# Crystals with the cubic perovskite structure and their calculated band gap and bulk modulus

Calculations with PBEsol in the unnamed code give the band gap and bulk modulus for the 10 crystals with the cubic perovskite structure in the table below. The mean atomic mass is not a result of the calculations. It follows directly from the formula of each crystal.

| crystal | band gap (eV) | bulk modulus (GPa) | mean atomic mass (u) |
|---|---|---|---|
| CsHgBr3 | 0.00 | 29 | 114.6 |
| SrVO3 | 0.00 | 200 | 37.3 |
| RbMnF3 | 1.37 | 69 | 39.5 |
| PbTiO3 | 1.57 | 190 | 60.6 |
| CsPbF3 | 2.62 | 44 | 79.4 |
| CsCdF3 | 3.23 | 62 | 60.5 |
| SrZrO3 | 3.31 | 165 | 45.4 |
| LaAlO3 | 3.39 | 208 | 42.8 |
| TlCdF3 | 3.65 | 67 | 74.8 |
| CsSrF3 | 6.30 | 44 | 55.5 |

The 5 crystals that contain fluorine have a mean band gap of 3.43 eV, the others one of 1.65 eV. In this table, the band gap and the mean atomic mass show no clear relation to each other.